Listed here are 6 crystals of space group I4_1md with their volume per atom and elastic constant C44. I obtained every value from LDA calculations run in VASP 6.6.1.

```
crystal,volume per atom (Å³),C44 (GPa)
MoAs,15.689,86.2
TaP,15.280,116.1
NbN,10.504,235.3
WAs,15.827,83.5
SnSiO4,9.814,123.2
TaAs,16.825,95.1
```

Where the volume per atom is larger, the elastic constant C44 tends to be lower. NbN and SnSiO4 go against this: NbN has the larger volume per atom of the two (10.504 Å³ against 9.814 Å³), yet its elastic constant C44 is higher (235.3 GPa against 123.2 GPa). NbN has the highest elastic constant C44 in the table, at 235.3 GPa, and WAs the lowest, at 83.5 GPa.